Calculated volume per atom, density and band gap of crystals of space group Fm-3m

I've put the volume per atom, density and band gap of 16 crystals of space group Fm-3m into the table below. The figures come from r2SCAN calculations run in VASP 6.6.1.

| crystal | volume per atom (Å³) | density (g/cm³) | band gap (eV) |
|---|---|---|---|
| LaNi2PbS6 | 18.90 | 5.764 | 0.00 |
| Ca3In | 32.60 | 2.993 | 0.00 |
| ScZrAl6 | 17.03 | 3.632 | 0.00 |
| FeNi3 | 10.90 | 8.837 | 0.00 |
| CsK3 | 86.20 | 1.205 | 0.00 |
| K2YAgBr6 | 34.68 | 3.612 | 3.75 |
| TaFe3 | 12.93 | 11.186 | 0.00 |
| Sc6TlSnB2 | 20.30 | 5.027 | 0.00 |
| La2ScAlSe6 | 25.04 | 5.462 | 1.12 |
| YCd3 | 22.66 | 7.807 | 0.00 |
| Rb2SeCl6 | 28.23 | 3.023 | 2.67 |
| NaTi2BiO6 | 11.55 | 6.092 | 2.01 |
| K2LiScCl6 | 24.91 | 2.285 | 4.25 |
| Rb2WCl6 | 27.39 | 3.823 | 0.00 |
| K2CuSbCl6 | 26.74 | 2.957 | 0.84 |
| Cs2ZrI6 | 45.94 | 4.492 | 2.09 |

Of all the crystals here, CsK3 has the largest volume per atom (86.20 Å³) and FeNi3 the smallest (10.90 Å³). The table suggests that the density tends to be lower in crystals whose volume per atom is larger, at least as a rule. Cs2ZrI6 goes against this: its volume per atom is larger than that of K2LiScCl6 (45.94 Å³ against 24.91 Å³), yet its density is higher (4.492 g/cm³ against 2.285 g/cm³). Cs2ZrI6 takes up more room per atom than K2LiScCl6 and yet is denser. That is entirely down to its heavier atoms, with a mean atomic mass of 124.27 u against 34.28 u. Comparing La2ScAlSe6 with ScZrAl6 turns up another exception. The volume per atom of La2ScAlSe6 is larger at 25.04 Å³, against 17.03 Å³ for ScZrAl6, whereas its density is higher, at 5.462 g/cm³ against 3.632 g/cm³. The higher density of La2ScAlSe6 despite its larger volume per atom comes down to atomic mass. Its atoms average 82.36 u, while those of ScZrAl6 average 37.26 u. The mean volume per atom is 43.13 Å³ for the 4 crystals that contain potassium and 22.79 Å³ for all the others.